Table of ionisation energy, electron affinity and band gap for films that contain lutetium

This table summarises the ionisation energy, electron affinity and band gap of 10 films that contain lutetium. Each value comes from a PBE calculation run in Quantum ESPRESSO.

| crystal | crystal structure | film | ionisation energy (eV) | electron affinity (eV) | band gap (eV) |
|---|---|---|---|---|---|
| LuF3(10-10) | P-3m1 | 6.7 Å | 8.926 | 1.983 | 6.94 |
| Lu2Si2O7(110) | C2/m | 10.6 Å | 6.644 | 2.422 | 4.22 |
| Lu2O3(0001) | P-3m1 | 17.3 Å | 6.588 | 2.627 | 3.96 |
| LuAlO3(11-20) | R3c | 5.2 Å | 6.060 | 2.658 | 3.40 |
| La2LuYO6(010) | Cm | 3.8 Å | 4.518 | 1.659 | 2.86 |
| LaLuO3(11-20) | – | 8 Å, La at the surface | 4.181 | 1.360 | 2.82 |
| La3LuO6(11-20) | P3m1 | 7.7 Å | 4.110 | 1.319 | 2.79 |
| LaLu2ScO6(11-20) | – | 8 Å, Sc at the surface | 4.918 | 2.236 | 2.68 |
| Lu2Sc4Al3N9(10-10) | – | 8 Å, Lu at the surface | 3.413 | 2.917 | 0.50 |
| LuN(001) | rock salt | 14.3 Å | 3.323 | 3.073 | 0.25 |

The band gap and the ionisation energy broadly move together: crystals with a larger band gap mostly show a higher ionisation energy. LaLuO3(11-20) and LaLu2ScO6(11-20) go against this tendency. LaLuO3(11-20) has the larger band gap (2.82 eV against 2.68 eV), yet its ionisation energy is lower (4.181 eV against 4.918 eV). Of the crystals listed, LuF3(10-10) has the largest band gap (6.94 eV) and LuN(001) the smallest (0.25 eV).